# Table of electron affinity, ionisation energy and minimum direct gap for films with (110) faces

For 15 films with (110) faces, the table gives the electron affinity, ionisation energy and minimum direct gap as calculated with HSE06 using VASP 6.6.1. Before these calculations, the structures had been relaxed with r2SCAN.

\begin{tabular}{lrrrrr}
\hline
crystal & crystal structure & film & electron affinity (eV) & ionisation energy (eV) & minimum direct gap (eV) \\
\hline
NbN(110) & I4\_1md & 5.1 Å & 2.495 & 3.1 & 0.7 \\
CuBr(110) & zinc blende & 8.1 Å & 3.337 & 6.2 & 2.9 \\
CdGeAs2(110) & I-42d & 8.6 Å & 4.150 & 5.4 & 1.5 \\
PbO2(110) & rutile & 14.1 Å & 7.764 & 8.4 & 0.7 \\
CuCl(110) & zinc blende & 3.8 Å & 2.734 & 5.8 & 3.1 \\
AlAs(110) & zinc blende & 4.0 Å & 3.426 & 6.2 & 3.0 \\
CsCl(110) & CsCl type & 8.4 Å & 0.967 & 6.3 & 5.3 \\
TiO2(110) & rutile & 6.5 Å & 4.562 & 8.5 & 3.9 \\
PbSe(110) & rock salt & 11.0 Å & 4.209 & 4.8 & 0.7 \\
Hf2InPt2Sb(110) & I-42d & 4.5 Å & 3.832 & 4.1 & 0.3 \\
InCuSe2(110) & I-42d & 8.2 Å & 4.102 & 5.7 & 1.6 \\
AlSb(110) & zinc blende & 13.1 Å & 3.963 & 5.3 & 1.9 \\
SnSe(110) & rock salt & 12.6 Å & 3.744 & 4.7 & 1.0 \\
V2Zn2O7(110) & C2/m & 10.1 Å & 4.838 & 8.7 & 4.0 \\
GaSb(110) & zinc blende & 6.6 Å & 4.311 & 5.0 & 1.1 \\
\hline
\end{tabular}

The minimum direct gap and the ionisation energy mostly rise together across the table. Compared with PbO2(110), AlSb(110) has the larger minimum direct gap (1.9 eV against 0.7 eV) and still the lower ionisation energy (5.3 eV against 8.4 eV). At 5.3 eV, the minimum direct gap of CsCl(110) is the largest in the table. That of Hf2InPt2Sb(110), at 0.3 eV, is the smallest.